### Crystals that contain carbon compared by band gap, formation energy and volume per atom

Calculations with r2SCAN+D3(BJ) in the unnamed code give the band gap, formation energy and volume per atom of the 16 crystals that contain carbon collected in the table. The column for mean atomic mass is included for comparison. It is fixed by the formula rather than obtained from the calculations.

```
crystal       structure  band gap (eV)  mean atomic mass (u)  formation energy (eV/atom)  volume per atom (Å³)
In4TeSeC2           R3m           0.00                    86                       0.294                 23.31
LiH3Se3C         Pna2_1           2.21                    32                      -0.074                 20.69
LiH3CS3          Pna2_1           2.72                    15                      -0.301                 18.01
HgH4C3Br2N          P-1           2.79                    38                      -0.283                 15.24
Se3C4N5             P-1           0.00                    30                       0.464                 14.58
Te2H3C4NO           P-1           0.00                    31                       0.002                 14.52
H3SeC4           P2_1/c           2.48                    16                       0.096                 12.05
TeH6C8             P2_1           2.20                    15                       0.029                 11.80
LiC2N3             Cmcm           4.38                    12                      -0.164                 10.95
Si4GeC5             R3m           2.07                    25                      -0.231                 10.54
H2C4NO           P2_1/c           3.32                    10                      -0.164                 10.53
H3C4O            P2_1/c           2.93                     8                      -0.165                  9.94
HgH4C3NF2           P-1           2.77                    27                      -0.518                  9.83
H6C8O              P2_1           2.95                     8                      -0.131                  9.53
CuH12C4N20F2       P4nc           1.63                    11                      -0.136                  8.93
CN                 Pnnm           4.16                    13                       0.306                  6.11
```

On the whole, the volume per atom is larger where the mean atomic mass is higher, though the tendency is not without exceptions. The tendency has exceptions. One is HgH4C3NF2, which has a higher mean atomic mass than LiC2N3 (27 u against 12 u) but a volume per atom of 9.83 Å³, smaller than the 10.95 Å³ of LiC2N3.

The calculations leave open whether each of these crystals can be made, and some of them have so far existed only on paper.